For 13 crystals of space group Pm we calculated the bulk modulus, mean nearest-neighbour distance and shear modulus with MACE-MPA-0, using MACE 0.3.16. The results are collected in the table below.

\begin{tabular}{lrrr}
\hline
crystal & bulk modulus (GPa) & mean nearest-neighbour distance (Å) & shear modulus (GPa) \\
\hline
VCrB7C & 295 & 1.80 & 202 \\
Si2GeSnO8 & 228 & 1.85 & 140 \\
HfSi2SnO8 & 223 & 1.87 & 122 \\
MgSc2In2CdO8 & 117 & 2.07 & 39 \\
AlBSbAs & 75 & 2.28 & 29 \\
LaY3O6 & 124 & 2.29 & 42 \\
CoNi5PdIrSi8 & 164 & 2.30 & 72 \\
In3AsPN & 72 & 2.38 & 27 \\
Ti4Ni3IrSi4 & 167 & 2.42 & 85 \\
Si5Ge5Sn2 & 72 & 2.44 & 34 \\
Hf2TiCo3SiGe2 & 174 & 2.49 & 80 \\
SiGe5Sb8 & 20 & 2.73 & 9 \\
BaSrAl2As2 & 43 & 2.80 & 20 \\
\hline
\end{tabular}

The highest shear modulus in the table belongs to VCrB7C, and the lowest shear modulus belongs to SiGe5Sb8. In most rows, a higher bulk modulus is paired with a higher shear modulus. Treat this as a tendency, not a rule. AlBSbAs and Si5Ge5Sn2 go against this tendency. The bulk modulus of AlBSbAs (75 GPa) is higher than that of Si5Ge5Sn2 (72 GPa), yet its shear modulus (29 GPa) is lower than the shear modulus of Si5Ge5Sn2 (34 GPa). The mean shear modulus is 25 GPa among the 3 crystals that contain arsenic and 82 GPa among those that do not.